# Point defects in crystals that contain caesium: gap between filled and empty levels and maximum shift of a host atom

Listed here are 15 point defects in crystals that contain caesium together with their gap between filled and empty levels and maximum shift of a host atom. The values were computed with PBE in VASP.

| crystal | crystal structure | defect | gap between filled and empty levels (eV) | max. shift of a host atom (Å) |
|---|---|---|---|---|
| CsRbK2I2Br2 | I-4m2 | Cs-on-K antisite (next to 2 Br and 4 I), cell of 32 atoms | 3.82 | 0.2 |
| Cs2Se5 | P2_12_12_1 | Se vacancy (site 5 of 5), cell of 27 atoms | 1.05 | 1.2 |
| Cs3ScV2O8 | P-3m1 | O vacancy (2-fold site), cell of 27 atoms | 0.32 | 0.2 |
| CsI | CsCl type | Cs interstitial, cell of 33 atoms | 0.00 | 1.3 |
| Cs2SnI6 | Fm-3m | Sn interstitial, cell of 37 atoms | 0.00 | 0.7 |
| CsCu2I3 | Cmcm | Cs interstitial, cell of 25 atoms | 0.00 | 1.3 |
| CsGaS2 | C2/c | Cs vacancy, cell of 31 atoms | 0.00 | 0.4 |
| Cs2Na2TeS | P4mm | Te-on-S antisite, cell of 24 atoms | 2.10 | 0.2 |
| CsPt2Se3 | R-3m | Cs vacancy, cell of 23 atoms | 0.00 | 0.1 |
| Cs2NaYF6 | Fm-3m | H interstitial, cell of 31 atoms | 0.00 | 1.1 |
| CsRbGeF6 | F-43m | O interstitial, cell of 37 atoms | 3.49 | 1.0 |
| Cs3Sb2Cl9 | P321 | O interstitial, cell of 29 atoms | 1.89 | 0.8 |
| CsPbBr3 | I4/mcm | Pb vacancy, cell of 29 atoms | 0.04 | 0.7 |
| Cs2CdFeC6N6 | Fm-3m | C-on-N antisite, cell of 32 atoms | 0.00 | 0.2 |
| Cs2Te3 | Cmc2_1 | Te vacancy (7-fold site), cell of 29 atoms | 0.48 | 0.5 |

No clear connection between the gap between filled and empty levels and the maximum shift of a host atom is apparent in these data.